# Calculated distance to the site's neighbours and change in volume per atom of point defects in crystals that contain oxygen

Set out below are the distance to the site's neighbours and change in volume per atom of 8 point defects in crystals that contain oxygen. Every value was calculated with SevenNet, using SevenNet-l3i5.

```
crystal	crystal structure	defect	mean distance to neighbours (Å)	change in volume (%)
HfSiO4	I4_1/amd	N-doped, cell of 36 atoms	1.7074	0.57
MgCdSn2O6	R3	12.5% Al	1.9866	-1.84
Mg3Al2O6	R3m	5.56% N	2.0148	0.71
BaTiFe2O6	R3	Ta-doped, cell of 40 atoms	2.0195	1.61
CaCu2O3	Pmmn	Li-doped, cell of 24 atoms	2.0737	-1.28
Ta2O5	Pmmn	25% Ce	2.2596	8.83
Al2CO	P-6m2	Sn-doped, cell of 32 atoms	2.2695	10.31
Sr2NbAlO6	Fm-3m	Cl-doped, cell of 40 atoms	2.3450	4.22
```

The extremes of distance to the site's neighbours are found in Cl-doped Sr2NbAlO6 (2.3450 Å) and N-doped HfSiO4 (1.7074 Å). On the whole, crystals with a larger distance to the site's neighbours also have a larger change in volume per atom, though the tendency is not without exceptions. The tendency does not hold for Li-doped CaCu2O3 and Mg3Al2O6 with 5.56% N. Although the distance to the site's neighbours of Li-doped CaCu2O3 is larger (2.0737 Å as against 2.0148 Å), its change in volume per atom of −1.28 % is smaller than the 0.71 % of Mg3Al2O6 with 5.56% N. The 3 crystals that contain aluminium have a mean distance to the site's neighbours of 2.2098 Å, the remainder one of 2.0094 Å.